Below are the density of states near the Fermi level and work function of 11 films that contain germanium. All values come from rVV10 calculations run in VASP 6.6.1. The geometries come from an earlier relaxation with PBEsol.

| crystal | crystal structure | film | DOS within 0.2 eV of the Fermi level (states/eV per atom) | work function (eV) |
|---|---|---|---|---|
| Hf3Ge2(100) | P4/mbm | 7.1 Å | 1.1 | 4.144 |
| Ti2Pt2Si3Ge(010) | – | 11 Å, Ge at the surface | 0.7 | 4.176 |
| VGeSn(010) | Fdd2 | 11.2 Å | 0.9 | 4.402 |
| TaGe2(0001) | P6_222 | 6.7 Å | 0.7 | 4.440 |
| Ca3Co6Ge2As4(101) | – | 11 Å, Ge at the surface | 0.8 | 4.531 |
| FeGe(001) | P2_13 | 9.2 Å | 1.0 | 4.566 |
| Ge2Sn2H(0001) | – | 14 Å, H-capped, H at the surface | 0.0 | 4.611 |
| MnAlGe(100) | P4/nmm | 5.8 Å | 0.7 | 4.679 |
| NiGe(100) | – | 8 Å, Ge at the surface | 0.6 | 4.766 |
| SiGeC(010) | Imm2 | 6.8 Å | 0.2 | 4.790 |
| Ni3SiGe2(100) | – | 8 Å, Si at the surface | 0.5 | 4.913 |

Of all the crystals listed, Ni3SiGe2(100) has the largest work function at 4.913 eV, while Hf3Ge2(100) has the smallest at 4.144 eV. Crystals with a higher density of states near the Fermi level tend to have a smaller work function, though not in every case. For FeGe(001) against Ti2Pt2Si3Ge(010) it works the other way: the higher density of states near the Fermi level belongs to FeGe(001) (1.0 states/eV per atom against 0.7 states/eV per atom), but the work function of FeGe(001) is larger (4.566 eV against 4.176 eV).